For 11 crystals of space group R-3m, we collect here the volume per atom and density as calculated with revPBE using SIESTA. The volumes calculated with revPBE tend to be slightly larger than measured values, so the densities are slightly underestimated.

```
crystal    volume per atom (Å³)  density (g/cm³)
HfTaC2                   11.938             13.3
ZrWN2                    11.272             11.2
ZrTaC2                   12.143             10.1
TiTaC2                   10.840              9.7
Zr5HfN8                  13.845              6.4
YGaN2                    12.510              6.2
Ni4PtSi10                14.394              5.5
ScGaN2                   10.880              5.4
NaBiS2                   25.550              4.8
KLaTe2                   41.132              4.4
CsNaF2                   20.972              3.8
```

The volume per atom and the density tend to run counter to each other, with a larger volume per atom generally accompanied by a lower density. HfTaC2 does not fit this tendency: its volume per atom is larger than that of TiTaC2 (11.938 Å³ against 10.840 Å³), yet its density is higher (13.3 g/cm³ against 9.7 g/cm³). Although the atoms of HfTaC2 take up more room than those of TiTaC2, HfTaC2 is denser. Its mean atomic mass of 96 u, compared with 63 u for TiTaC2, explains this fully, because density is mean atomic mass over volume per atom. Likewise, the volume per atom of ZrTaC2 (12.143 Å³) is larger than that of ScGaN2 (10.880 Å³), even though the density of ZrTaC2 is higher: 10.1 g/cm³ against 5.4 g/cm³. ZrTaC2 is the denser of the two even though its volume per atom is larger. The reason is that its atoms are heavier on average, with a mean atomic mass of 74 u against 36 u for ScGaN2. Since density is mean atomic mass divided by volume per atom, the heavier atoms more than make up for the extra room.